## Calculated distance to the site's neighbours, change in volume per atom and gap between filled and empty levels of germanium-doped crystals

Here are 7 germanium-doped crystals with their distance to the site's neighbours, change in volume per atom and gap between filled and empty levels. Every value was computed with GFN1-xTB, and the runs were done in tblite.

```
crystal  crystal structure                      defect  mean distance to neighbours (Å)  change in volume (%)  gap between filled and empty levels (eV)
BAs            zinc blende  Ge-doped, cell of 32 atoms                            2.068                 0.596                                       0.0
BP             zinc blende  Ge-doped, cell of 32 atoms                            2.060                 1.310                                       0.0
SiN2                  Pa-3  Ge-doped, cell of 24 atoms                            2.051                 1.828                                       3.5
Si4SnC5               P3m1  Ge-doped, cell of 30 atoms                            2.030                 0.461                                       2.0
Si3SnC4               P3m1  Ge-doped, cell of 32 atoms                            1.995                 0.556                                       2.1
Si5SnC6               P3m1  Ge-doped, cell of 48 atoms                            1.994                 0.380                                       2.0
C                  diamond  Ge-doped, cell of 54 atoms                            1.787                 3.929                                       5.6
```

The gap between filled and empty levels and the distance to the site's neighbours pull in opposite directions. A larger gap between filled and empty levels usually means a smaller distance to the site's neighbours. Compare Ge-doped SiN2 with Ge-doped Si5SnC6: the gap between filled and empty levels is larger for Ge-doped SiN2 (3.5 eV against 2.0 eV), while the distance to the site's neighbours is larger (2.051 Å against 1.994 Å). For the 4 entries that contain carbon, the mean gap between filled and empty levels comes to 2.9 eV, while the remaining crystals average 1.2 eV.